Point defects in crystals that contain aluminium compared by maximum atomic spin moment and gap between filled and empty levels

The table lists the maximum atomic spin moment and gap between filled and empty levels of 7 point defects in crystals that contain aluminium, calculated with HSE06+D3(BJ) in the unnamed plane-wave code. All structures had been relaxed with PBE first.

```
crystal      crystal structure                                               defect  max. spin moment of an atom (μB)  gap between filled and empty levels (eV)
Al6As3P2N                 P31m                           Er-doped, cell of 36 atoms                               3.0                                       1.3
Al2O3                     C2/m           Al vacancy (6-fold site), cell of 29 atoms                               0.6                                       0.8
TaNbAl2N4O2                 P1           Al vacancy (site 1 of 2), cell of 29 atoms                               0.6                                       0.6
AlGa2InO6                   Cm                           Zn-doped, cell of 30 atoms                               0.4                                       0.5
AlGaCu2O4                P-3m1                         Ga vacancy, cell of 31 atoms                               0.3                                       0.0
AlInO3                P6_3/mmc                           Mg-doped, cell of 30 atoms                               0.2                                       0.0
AlGa2N3                 P6_3mc  N vacancy (next to 3 Al and 1 Ga), cell of 47 atoms                               0.0                                       0.0
```

Averaged over the 3 crystals that contain gallium, the gap between filled and empty levels is 0.2 eV, against 0.7 eV for the remainder. Crystals with a larger maximum atomic spin moment mostly have a larger gap between filled and empty levels as well.